We ran G0W0@PBE calculations in VASP on 12 crystals of space group R3, and the table shows the resulting minimum direct gaps. The crystal structures used here had been relaxed beforehand with r2SCAN. Note on the columns: the mean atomic mass follows from the formula alone and does not depend on the calculations.

| crystal | minimum direct gap (eV) | mean atomic mass (u) |
|---|---|---|
| YAl3O6 | 7.290 | 26.6 |
| Sc3GaO6 | 6.589 | 30.1 |
| Li2HfTeO6 | 6.029 | 41.6 |
| AlGa3O6 | 5.602 | 33.2 |
| ZnCdSi2O6 | 5.122 | 33.0 |
| Sc2GaInO6 | 4.746 | 37.0 |
| AlGa2N3 | 3.956 | 34.7 |
| Cd2SiGeO6 | 3.796 | 42.2 |
| ZnCdGe2O6 | 3.720 | 41.9 |
| MgCdGeSnO6 | 3.245 | 42.4 |
| Zn2GeSnO6 | 3.154 | 41.8 |
| ZnCdSn2O6 | 2.710 | 51.1 |

Of all the crystals in the table, YAl3O6 has the largest minimum direct gap at 7.290 eV, while ZnCdSn2O6 has the smallest at 2.710 eV. On the whole, the minimum direct gap runs against the mean atomic mass: where the mean atomic mass is higher, the minimum direct gap tends to be smaller. Li2HfTeO6 and ZnCdSi2O6 break the pattern: Li2HfTeO6 has the higher mean atomic mass of the two (41.6 u versus 33.0 u), and still its minimum direct gap (6.029 eV) is larger than that of ZnCdSi2O6 (5.122 eV). Li2HfTeO6 and MgCdGeSnO6 match closely in mean atomic mass (41.6 u versus 42.4 u) but are well apart in minimum direct gap, where Li2HfTeO6 has 6.029 eV and MgCdGeSnO6 has 3.245 eV. Taken as a group, the 3 crystals that contain tin have a mean minimum direct gap of 3.036 eV, the others one of 5.206 eV. A clean trend appears in the series ZnCdSi2O6 5.122 eV, ZnCdGe2O6 3.720 eV, ZnCdSn2O6 2.710 eV: as one element is exchanged for the next one down its group, the minimum direct gap goes down at each step.